### Survey of elastic constant C11 and minimum optical phonon frequency across crystals of space group I-4m2

The following 9 crystals of space group I-4m2 were calculated with MACE-MPA-0. The program was MACE. The table shows their elastic constant C11 and minimum optical phonon frequency.

| crystal | C11 (GPa) | min. optical phonon at Γ (cm⁻¹) |
|---|---|---|
| AlNiAu | 145.6 | 144 |
| ZrNbSi2O8 | 335.7 | 136 |
| ZrHfGe2O8 | 329.8 | 114 |
| YTi2TaO8 | 311.6 | 109 |
| Mg2Cu3O5 | 185.6 | 77 |
| GaIn2As2P | 101.0 | 65 |
| In3AsP2 | 105.0 | 61 |
| Ga5AsP2N2 | 124.9 | 55 |
| LaGeAs | 96.1 | 36 |

The minimum optical phonon frequency and the elastic constant C11 tend to rise together. Where the minimum optical phonon frequency is higher, the elastic constant C11 is mostly higher too. Compare AlNiAu and ZrHfGe2O8. The minimum optical phonon frequency of AlNiAu is higher, at 144 cm⁻¹ against 114 cm⁻¹. Yet its elastic constant C11 is lower: 145.6 GPa against 329.8 GPa.